# Calculated density and volume per atom for crystals of space group P4mm

This table contains calculated values of the density and volume per atom for 10 crystals of space group P4mm. The calculations were made with PBE in VASP. Values of the mean atomic mass derive from the formula rather than from the calculations.

```
crystal,mean atomic mass (u),density (g/cm³),volume per atom (Å³)
Zn2CdSnO4,53,5.53,15.98
Al2CuRu,55,6.72,13.50
CsTlHBr,105,4.43,39.19
Cr2WMoN2,69,10.59,10.76
ZrNbZn2,79,7.48,17.47
Cu2SnAsP,70,5.79,20.18
LaScPd2Sb4,110,7.67,23.92
ScTi3Al12,32,3.27,16.24
Ba4ZrHf3S2O10,70,7.00,16.60
ZrNbCN,53,7.41,11.78
```

A volume per atom of 39.19 Å³ is calculated for CsTlHBr, the largest value in the table. The smallest, 10.76 Å³, belongs to Cr2WMoN2. Crystals with a larger volume per atom tend to have a higher mean atomic mass as well. This does not hold for ScTi3Al12 and Cr2WMoN2. The volume per atom of ScTi3Al12 is larger, 16.24 Å³ against 10.76 Å³, while its mean atomic mass is lower, 32 u against 69 u.